**Grüneisen parameter, refractive index and linear thermal expansion coefficient at 300 K of crystals of space group R-3**

This table covers 10 crystals of space group R-3. It shows the Grüneisen parameter, refractive index and linear thermal expansion coefficient at 300 K of each. The values were computed with PBEsol, using VASP.

```
crystal    Grüneisen parameter at 300 K  long-wavelength refractive index  linear thermal expansion at 300 K (×10⁻⁶/K)
CaTiO3                            1.144                              2.18                                            7
NaSbO3                            1.143                              1.82                                           14
CaMgGe2O6                         1.010                              1.81                                            8
CaCdC2O6                          0.860                              1.75                                            8
MgSnO3                            1.241                              1.97                                            8
MgCdC2O6                          1.226                              1.77                                           10
ZrCdO3                            1.277                              2.21                                            8
NaLiN2O6                          1.605                              1.58                                           39
CaMgC2O6                          1.011                              1.68                                            9
AlGaF6                            0.696                              1.47                                           20
```

ZrCdO3 has the highest refractive index in the table, at 2.21. AlGaF6 has the lowest, at 1.47. Crystals with a higher refractive index mostly have a smaller linear thermal expansion coefficient at 300 K. This is a tendency, not a strict rule. Compare NaSbO3 with CaCdC2O6. The refractive index is higher for NaSbO3, at 1.82 against 1.75. The linear thermal expansion coefficient at 300 K of NaSbO3, 14 ×10⁻⁶/K, is nevertheless larger than that of CaCdC2O6, 8 ×10⁻⁶/K.